Outward shift of the neighbours and maximum shift of a host atom for a set of selenium vacancies

The table below lists the outward shift of the neighbours and maximum shift of a host atom of 12 selenium vacancies, all of which were calculated with MACE-MPA-0+D3(BJ) in MACE 0.3.16.

```
crystal    crystal structure                                       defect  mean outward shift of neighbours (Å)  max. shift of a host atom (Å)
Al2TeSe                    –          Se vacancy, sheet, cell of 35 atoms                                -0.350                            0.4
ZrSe2              CdI2 type                 Se vacancy, cell of 26 atoms                                 0.265                            0.3
In4TeSeS2               P3m1                 Se vacancy, cell of 31 atoms                                -0.331                            0.3
BiSbTe2Se               C2/m                 Se vacancy, cell of 29 atoms                                -0.142                            0.2
HfSnSe3S                P3m1   Se vacancy (site 3 of 3), cell of 23 atoms                                 0.091                            0.2
MoSeS                   P3m1   Se vacancy (site 1 of 4), cell of 35 atoms                                -0.009                            0.1
WSe2                P6_3/mmc                 Se vacancy, cell of 23 atoms                                -0.118                            0.2
ZrHf2Se6               P-3m1   Se vacancy (site 1 of 3), cell of 35 atoms                                 0.141                            0.1
GaInSe2               P6_3mc  Se vacancy (next to 3 In), cell of 31 atoms                                -0.337                            0.4
GaIn3Se4                P3m1   Se vacancy (site 1 of 4), cell of 31 atoms                                -0.337                            0.3
ZrHf2SeS5               P3m1                 Se vacancy, cell of 35 atoms                                 0.100                            0.1
MoSe2                      –          Se vacancy, sheet, cell of 35 atoms                                 0.022                            0.1
```

- The outward shift of the neighbours ranges from -0.350 Å for the Se vacancy in Al2TeSe up to 0.265 Å for the Se vacancy in ZrSe2.
- There is a general tendency for the outward shift of the neighbours to be smaller where the maximum shift of a host atom is larger, even if not every crystal follows it.
- This tendency does not hold everywhere. The Se vacancy in ZrSe2 has a larger maximum shift of a host atom than the Se vacancy in MoSeS (0.3 Å against 0.1 Å), yet its outward shift of the neighbours of 0.265 Å is larger than the -0.009 Å of the Se vacancy in MoSeS.
- Taking the mean outward shift of the neighbours separately, we obtain 0.169 Å for the 3 crystals that contain zirconium and -0.168 Å for all others.